The c-axis Drude plasma energy and degree of spin polarisation near the Fermi level of 6 crystals of three elements are listed below. They were computed with VASP, using PBEsol.

| crystal | c-axis Drude plasma energy (eV) | degree of spin polarisation (%) |
|---|---|---|
| CoNiPt2 (R3m) | 5.106 | 55 |
| CoNi2Pd (P-6m2) | 5.155 | 71 |
| AlCoCu2 (P3m1) | 5.480 | 39 |
| TaAlCo2 (P4/mmm) | 5.545 | 1 |
| CoRu2Mo (P-6m2) | 5.854 | 1 |
| CoIrRu2 (P-6m2) | 5.875 | 2 |

The c-axis Drude plasma energy ranges from 5.106 eV for CoNiPt2 to 5.875 eV for CoIrRu2. In most cases, a higher c-axis Drude plasma energy goes with a lower degree of spin polarisation near the Fermi level. The tendency fails for CoIrRu2 and TaAlCo2. Of the two, CoIrRu2 has the higher c-axis Drude plasma energy, with 5.875 eV against 5.545 eV. But the degree of spin polarisation near the Fermi level of CoIrRu2 is higher: 2 % against 1 %.